Band gaps for crystals that contain oxygen

This memo covers 15 crystals that contain oxygen. Their band gaps were calculated with SIESTA 5.4.2 using WC, and the results are tabulated below. The geometries used here are those obtained from an earlier relaxation with r2SCAN. The mean atomic mass column comes from the formula alone and involves no calculation.

```
crystal	band gap (eV)	mean atomic mass (u)
Ba3Si6N2O12 (P-3)	4.80	34.80
SrHfO3 (I4/mcm)	3.98	62.82
ZrGeO4 (I4_1/a)	3.80	37.98
KLaHf2O6 (Amm2)	3.42	63.10
TiO2 (Pbca)	2.28	26.62
ZrNiO3 (R-3)	1.07	39.58
Ge3SnO8 (C2/m)	1.04	38.72
TaVMoO8 (Cm)	0.95	41.44
NiMoO3 (R-3)	0.00	40.53
NbVO4 (Cmmm)	0.00	34.64
TiVO3 (cubic perovskite)	0.00	29.36
Nb3MoO8 (Cmmm)	0.00	41.89
Ti5V3O16 (P1)	0.00	27.01
MnCuO2 (I4_122)	0.00	37.62
La2AlRuO6 (R-3)	0.00	50.19
```

ZrGeO4 and MnCuO2 have nearly the same mean atomic mass (37.98 u and 37.62 u) but clearly different band gaps (3.80 eV and 0.00 eV). The band gap shows no clear dependence on the mean atomic mass in these results. For the 4 entries that contain vanadium, the mean band gap is 0.24 eV. The remaining entries have a mean of 1.85 eV. With WC, calculated band gaps tend to fall below measured values.